The table below lists the density and density of states near the Fermi level of 16 crystals that contain phosphorus. All values were calculated with PBEsol in VASP.

| crystal | structure | density (g/cm³) | DOS within 0.2 eV of the Fermi level (states/eV per atom) |
|---|---|---|---|
| Cu3P | P-3m1 | 7.5 | 0.3 |
| LiLaSnP2 | Pmmm | 5.3 | 0.3 |
| NbWPC | Pmma | 10.3 | 0.5 |
| LuYPCl | R3m | 6.5 | 0.4 |
| SnPF | P-6m2 | 5.8 | 0.3 |
| TaCrMo2P4 | Pmm2 | 8.2 | 0.5 |
| GaIn2As2P | Immm | 6.4 | 0.5 |
| CdSiSbP | R3m | 4.8 | 0.6 |
| TaNb3As2P2 | C2 | 8.5 | 0.1 |
| KNiAgP2 | I-4m2 | 5.3 | 0.5 |
| TaWMo2P4 | Pmm2 | 9.7 | 0.4 |
| CaMn2P2 | P-3m1 | 4.4 | 0.7 |
| P2Se | I4_1/amd | 4.5 | 0.4 |
| Al2Sb2AsP3 | P3m1 | 3.9 | 0.4 |
| AlInSbP | R3m | 4.5 | 0.1 |
| TaW2MoP4 | Cm | 11.0 | 0.4 |

If you compare the density of states near the Fermi level with the density, no clear pattern shows up in this table. We can split the table into two groups: 3 crystals that contain tungsten, with a mean density of 10.3 g/cm³, and the rest, with a mean of 5.8 g/cm³. Of all the crystals in the table, TaW2MoP4 has the highest density, 11.0 g/cm³, and Al2Sb2AsP3 has the lowest, 3.9 g/cm³.